Point defects in crystals that contain sulfur compared by gap between filled and empty levels, maximum shift of a host atom and defect formation energy

Here are 8 point defects in crystals that contain sulfur with their gap between filled and empty levels, maximum shift of a host atom and defect formation energy. Every value comes from a PBE calculation in the unnamed code.

| crystal | crystal structure | defect | gap between filled and empty levels (eV) | max. shift of a host atom (Å) | defect formation energy (eV) |
|---|---|---|---|---|---|
| W2MoSeS5 | – | S vacancy (site 3 of 5), sheet, cell of 26 atoms | 0.883 | 0.1 | 2.808 |
| Ge4Se7S | C2 | S-on-Se antisite (site 3 of 4), cell of 36 atoms | 1.738 | 0.1 | -0.082 |
| Zn3Cd3TeSe3S2 | P31m | Te-on-Cd antisite, cell of 36 atoms | 0.021 | 0.2 | 2.813 |
| La4MgS6O | P6_3mc | Mg-on-La antisite (10-fold site), cell of 24 atoms | 0.000 | 0.3 | 4.239 |
| MnS | R-3m | H interstitial, cell of 29 atoms | 0.545 | 0.5 | 1.603 |
| GeS | – | S-on-Ge antisite, sheet, cell of 32 atoms | 1.489 | 0.6 | 1.152 |
| Cu3TeS3Cl | Cm | S vacancy (site 2 of 2), +0.5% biaxial strain in the (11-20) plane, cell of 31 atoms | 0.747 | 0.8 | 0.953 |
| In2SeS | – | In vacancy (next to 1 In and 3 S), sheet, cell of 35 atoms | 0.000 | 1.0 | 3.244 |

The defect formation energy spans from the S-on-Se antisite in Ge4Se7S, at -0.082 eV, to the Mg-on-La antisite in La4MgS6O, at 4.239 eV. Crystals with a higher defect formation energy tend to have a smaller gap between filled and empty levels, though not in every case. The trend fails for the S vacancy in W2MoSeS5 and the H interstitial in MnS. The S vacancy in W2MoSeS5 leads in defect formation energy, 2.808 eV to 1.603 eV, and yet its gap between filled and empty levels of 0.883 eV is larger than the 0.545 eV of the H interstitial in MnS. With defect formation energy values of 2.808 eV and 2.813 eV, the S vacancy in W2MoSeS5 and the Te-on-Cd antisite in Zn3Cd3TeSe3S2 are close. Their gaps between filled and empty levels, 0.883 eV and 0.021 eV, are far apart.

These are neutral defects. The energies assume that atoms are exchanged with the pure elements.